### Calculated density, density of states near the Fermi level and volume per atom of crystals of the CsCl type

Calculations with PW91 in GPAW provide the density, density of states near the Fermi level and volume per atom of the 9 crystals of the CsCl type gathered in the table below. Of the quantities in the table, only the mean atomic mass is not a calculated result, being given by the formula of each crystal.

| crystal | density (g/cm³) | DOS within 0.2 eV of the Fermi level (states/eV per atom) | volume per atom (Å³) | mean atomic mass (u) |
|---|---|---|---|---|
| ZnAu | 13.4 | 0.238 | 16.23 | 131 |
| ZnAg | 9.0 | 0.249 | 16.07 | 87 |
| TiRu | 8.5 | 0.264 | 14.61 | 74 |
| CoPt | 15.3 | 1.645 | 13.75 | 127 |
| MgAu | 10.2 | 0.289 | 18.08 | 111 |
| HfOs | 17.7 | 0.142 | 17.30 | 184 |
| ZnCu | 8.2 | 0.251 | 13.03 | 64 |
| TiPd | 8.0 | 1.569 | 15.99 | 77 |
| AlCo | 6.1 | 0.447 | 11.64 | 43 |

The largest volume per atom in the table belongs to MgAu and the smallest to AlCo, the two values being 18.08 Å³ and 11.64 Å³. The mean atomic mass and the volume per atom tend to go together: where the mean atomic mass is higher, the volume per atom is mostly larger as well. The tendency does not hold everywhere. Compared with MgAu, ZnAu has the higher mean atomic mass (131 u against 111 u) but a volume per atom that is smaller, 16.23 Å³ against 18.08 Å³. CoPt and ZnAg form another such case. The mean atomic mass of CoPt (127 u) is higher than that of ZnAg (87 u), and still the volume per atom of CoPt is smaller, at 13.75 Å³ compared with 16.07 Å³. In the series ZnCu 13.03 Å³, ZnAg 16.07 Å³, ZnAu 16.23 Å³, where only one element changes as one moves down a group of the periodic table, the volume per atom rises at each step.